### Results for crystals of 5 elements: formation energy, volume per atom and density

For 13 crystals of 5 elements, the table gives the formation energy, volume per atom and density. These are calculated values, obtained with MACE-MPA-0+D3(BJ) in MACE. The column with the mean atomic mass needs no calculation, since it follows from the formula.

| crystal | structure | formation energy (eV/atom) | mean atomic mass (u) | volume per atom (Å³) | density (g/cm³) |
|---|---|---|---|---|---|
| AlGa2In5Te3Se5 | Pm | -0.420 | 94.89 | 29.996 | 5.25 |
| Hg2GeSnAsP3 | P1 | 0.056 | 95.05 | 24.270 | 6.50 |
| BaCaHfSnO6 | F-43m | -2.992 | 57.06 | 13.926 | 6.80 |
| BaSrZrTiO6 | Pmm2 | -3.394 | 46.00 | 13.803 | 5.53 |
| Na2LiC3N3O3 | Cm | -1.117 | 14.91 | 13.493 | 1.84 |
| BaSrZrTiO6 | F-43m | -3.396 | 46.00 | 13.594 | 5.62 |
| Hg2GeSnAs2P2 | C2 | 0.065 | 100.54 | 25.083 | 6.66 |
| ZrHfTiPb3O9 | Pm | -2.641 | 72.21 | 13.995 | 8.57 |
| Ba6Na2BiAsO12 | R-3 | -2.365 | 61.17 | 16.706 | 6.08 |
| LiInBi4Sb4Te14 | P2/m | -0.252 | 134.63 | 31.745 | 7.04 |
| BaNa2MgP2O8 | P-3 | -2.813 | 28.40 | 12.251 | 3.85 |
| SrZrTiPbO6 | Pmm2 | -2.991 | 52.99 | 13.687 | 6.43 |
| Ag2HgSiTe3S | Cm | -0.111 | 107.41 | 28.654 | 6.22 |

Of all the crystals listed, LiInBi4Sb4Te14 has the largest volume per atom (31.745 Å³) and BaNa2MgP2O8 the smallest (12.251 Å³). As a rule, the volume per atom is larger where the mean atomic mass is higher, with some exceptions.

Compare Hg2GeSnAs2P2 and AlGa2In5Te3Se5. The mean atomic mass is higher for Hg2GeSnAs2P2 (100.54 u against 94.89 u), but the volume per atom of Hg2GeSnAs2P2 is smaller (25.083 Å³ against 29.996 Å³), contrary to the trend. Averaged over the 3 crystals that contain tellurium, the volume per atom is 30.132 Å³. For the rest of the table it is 16.081 Å³.